### Indium-doped crystals: substitution energy and maximum gap near the Fermi level

Calculations with LDA in Quantum ESPRESSO gave substitution energy and maximum gap near the Fermi level for 12 indium-doped crystals. The results are listed below.

| crystal | crystal structure | defect | substitution energy (eV) | max. gap near the Fermi level (eV) |
|---|---|---|---|---|
| BaZrO3 | cubic perovskite | In-doped, cell of 35 atoms | 5.72 | 1.76 |
| SiGeSn2O8 | C2/m | In-doped, cell of 36 atoms | 2.06 | 1.73 |
| Si2GeO6 | C2 | In-doped, cell of 36 atoms | 3.76 | 4.29 |
| MgGa2O4 | spinel | In-doped, cell of 28 atoms | 4.47 | 2.72 |
| Ge3Sn3N8 | Pm | In-doped, cell of 28 atoms | 1.49 | 1.06 |
| MgZn2CdO4 | Pm | In-doped, cell of 32 atoms | -0.72 | 0.67 |
| GaAlP2 | Cm | In-doped, cell of 32 atoms | 0.50 | 1.41 |
| HfGeO4 | Cmmm | In-doped, cell of 24 atoms | 1.90 | 2.23 |
| Al2AsP | P3m1 | In-doped, cell of 36 atoms | 0.71 | 1.00 |
| Mg2ZnO3 | P3m1 | In-doped, cell of 36 atoms | 1.09 | 1.26 |
| SnSiO4 | Cmmm | In-doped, cell of 24 atoms | 2.01 | 2.51 |
| Si3Ge3N8 | R3 | In-doped, cell of 28 atoms | 2.65 | 2.93 |

In-doped BaZrO3 has the highest substitution energy in the table, 5.72 eV. The lowest substitution energy belongs to In-doped MgZn2CdO4, with -0.72 eV. A larger maximum gap near the Fermi level mostly goes with a higher substitution energy. In-doped Si3Ge3N8 does not follow this. Its maximum gap near the Fermi level is larger than that of In-doped BaZrO3, 2.93 eV against 1.76 eV. Yet its substitution energy is lower: 2.65 eV against 5.72 eV. In-doped GaAlP2 and In-doped Ge3Sn3N8 likewise do not follow the tendency. For In-doped GaAlP2, the maximum gap near the Fermi level is 1.41 eV. For In-doped Ge3Sn3N8, it is 1.06 eV. The substitution energy is 0.50 eV for In-doped GaAlP2 and 1.49 eV for In-doped Ge3Sn3N8. So In-doped GaAlP2 has the larger maximum gap near the Fermi level, but its substitution energy is lower. Compare In-doped BaZrO3 and In-doped SiGeSn2O8. The maximum gap near the Fermi level is 1.76 eV and 1.73 eV, nearly equal. The substitution energy is 5.72 eV and 2.06 eV, clearly different.

The defects are neutral. Their energies are for atoms exchanged with the pure elements.